For 14 antimony-doped crystals, the change in volume per atom, maximum gap near the Fermi level, distance to the site's neighbours and maximum atomic spin moment were calculated with PBE in VASP and collected in the table below.

| crystal | crystal structure | defect | change in volume (%) | max. gap near the Fermi level (eV) | mean distance to neighbours (Å) | max. spin moment of an atom (μB) |
|---|---|---|---|---|---|---|
| CaLa2SnO6 | R-3 | Sb-doped, cell of 40 atoms | 1.103 | 2.411 | 2.148 | 0.23 |
| RbLuSe2 | R-3m | Sb-doped, cell of 28 atoms | 1.804 | 1.454 | 3.052 | 0.23 |
| ZnCO3 | R-3c | Sb-doped, cell of 30 atoms | 8.149 | 2.386 | 2.470 | 0.38 |
| KNaLi2Se2 | P4mm | Sb-doped, cell of 24 atoms | 4.174 | 1.090 | 2.854 | 0.27 |
| Si2N2O | Cmc2_1 | Sb-doped, cell of 30 atoms | 3.388 | 2.296 | 2.057 | 0.21 |
| Mg2SeS | P-4m2 | Sb-doped, cell of 32 atoms | 1.864 | 1.432 | 2.772 | 0.26 |
| ZrO2 | P4_2/nmc | Sb-doped, cell of 24 atoms | 1.250 | 1.947 | 2.103 | 0.23 |
| Sc2Si2O7 | C2/m | Sb-doped, cell of 33 atoms | 3.022 | 1.991 | 1.979 | 0.20 |
| Mg2SiGeO6 | R3 | Sb-doped, cell of 40 atoms | 2.698 | 2.607 | 2.116 | 0.25 |
| GeO2 | C2 | Sb-doped, cell of 24 atoms | 3.034 | 1.377 | 1.997 | 0.21 |
| MgAl2O4 | spinel | Sb-doped, cell of 28 atoms | 5.782 | 2.127 | 2.190 | 0.25 |
| Si3Ge3N8 | C2 | Sb-doped, cell of 28 atoms | 3.684 | 1.131 | 2.105 | 0.17 |
| HfSi2SnO8 | I-4m2 | Sb-doped, cell of 48 atoms | 0.803 | 1.261 | 2.255 | 0.28 |
| MgAlGaO4 | Imma | Sb-doped, cell of 28 atoms | 5.179 | 1.318 | 2.210 | 0.26 |

- The crystals with the larger distance to the site's neighbours generally also had the larger maximum atomic spin moment.
- The tendency did not hold for Sb-doped RbLuSe2 and Sb-doped MgAlGaO4. With a larger distance to the site's neighbours (3.052 Å against 2.210 Å), Sb-doped RbLuSe2 nevertheless had the smaller maximum atomic spin moment of the two (0.23 μB against 0.26 μB).
- A mean maximum atomic spin moment of 0.21 μB was found for the 3 crystals that contain germanium, compared with 0.25 μB for the remainder.
- Sb-doped ZnCO3 showed the largest maximum atomic spin moment in the table (0.38 μB), while the smallest maximum atomic spin moment, 0.17 μB, was found for Sb-doped Si3Ge3N8.